For 14 crystals of two elements, minimum direct gaps were computed. The method was rSCAN, and the program was VASP. The table shows the results. These calculations start from structures relaxed with another method, PBEsol. The mean atomic mass comes from the formula, not from the calculations.

\begin{tabular}{lrrr}
\hline
crystal & structure & minimum direct gap (eV) & mean atomic mass (u) \\
\hline
SiO2 & P3\_121 & 6.8 & 20.03 \\
Y2O3 & R-3c & 5.2 & 45.16 \\
SiC & zinc blende & 5.1 & 20.05 \\
Al2O3 & R3m & 4.9 & 20.39 \\
Si3N4 & I-43d & 4.8 & 20.04 \\
ZrO2 & rutile & 4.1 & 41.07 \\
TiO2 & Pnma & 3.7 & 26.62 \\
CdCl2 & Pnnm & 3.5 & 61.10 \\
SiO2 & fluorite & 2.6 & 20.03 \\
Hf3N4 & I-43d & 2.3 & 84.50 \\
In2S3 & R-3c & 1.4 & 65.16 \\
CdSe & wurtzite & 1.1 & 95.69 \\
SiGe & P3m1 & 1.1 & 50.36 \\
GaSb & wurtzite & 0.4 & 95.74 \\
\hline
\end{tabular}

A larger minimum direct gap mostly goes with a lower mean atomic mass. Compare Y2O3 and SiO2 (fluorite). For Y2O3, the minimum direct gap is 5.2 eV, for SiO2 (fluorite) it is 2.6 eV. So the minimum direct gap of Y2O3 is larger. But the mean atomic mass of Y2O3, 45.16 u, is higher than that of SiO2 (fluorite), 20.03 u. For the 6 crystals that contain oxygen, the minimum direct gap averages 4.5 eV. For the remaining crystals it averages 2.5 eV.